Electron affinity and mean nearest-neighbour distance of films with (11-20) faces that contain chlorine

Ran 9 films with (11-20) faces that contain chlorine in VASP with r2SCAN. The table lists the resulting electron affinity and mean nearest-neighbour distance.

```
crystal           crystal structure    film  electron affinity (eV)  mean nearest-neighbour distance (Å)
Ba2PCl(11-20)                  R-3m   9.2 Å                   1.514                                 3.07
Ba2TlPCl2(11-20)              P-6m2   4.4 Å                   2.279                                 3.01
YTeCl(11-20)                 P6_3mc   8.5 Å                   3.396                                 2.72
Mg2PCl(11-20)                 P-6m2   6.7 Å                   2.925                                 2.53
KClO3(11-20)                    R3m   8.6 Å                   0.791                                 1.75
CsClO3(11-20)                   R3m  12.7 Å                   0.792                                 1.82
CsGeCl3(11-20)                  R3m   3.9 Å                   1.992                                 2.57
MgCdAsCl(11-20)                P3m1   4.4 Å                   3.914                                 2.46
Cd2PCl(11-20)                  P3m1   4.3 Å                   3.613                                 2.47
```

Electron affinity runs from 0.791 eV for KClO3(11-20) up to 3.914 eV for MgCdAsCl(11-20). Mean nearest-neighbour distance and electron affinity do not follow each other here in any clear way.